## Mean nearest-neighbour distance, shear modulus and bulk modulus for a set of crystals of space group Pmm2

For 7 crystals of space group Pmm2, the table gives mean nearest-neighbour distance, shear modulus and bulk modulus. The values come from MACE-MPA-0 calculations run in MACE.

| crystal | mean nearest-neighbour distance (Å) | shear modulus (GPa) | bulk modulus (GPa) |
|---|---|---|---|
| TaPt2Mo | 2.759 | 97.0 | 254.3 |
| MnFe2CoPt8 | 2.709 | 98.2 | 235.7 |
| Nb3Co3Ru5Mo | 2.665 | 75.4 | 226.1 |
| AlCuRh2 | 2.587 | 72.4 | 182.8 |
| ZrMoS2 | 2.531 | 79.8 | 177.8 |
| Al3GaSbAs3 | 2.506 | 30.0 | 66.7 |
| Al3InSb4 | 2.703 | 22.5 | 48.6 |

On the whole, bulk modulus follows shear modulus: where the shear modulus is higher, the bulk modulus tends to be higher. The trend does not hold for MnFe2CoPt8 and TaPt2Mo. Although the shear modulus of MnFe2CoPt8 is higher (98.2 GPa versus 97.0 GPa), its bulk modulus is lower (235.7 GPa versus 254.3 GPa). Bulk modulus ranges from 48.6 GPa for Al3InSb4 up to 254.3 GPa for TaPt2Mo. The mean bulk modulus is 99.4 GPa among the 3 crystals that contain aluminium and 223.5 GPa among the others.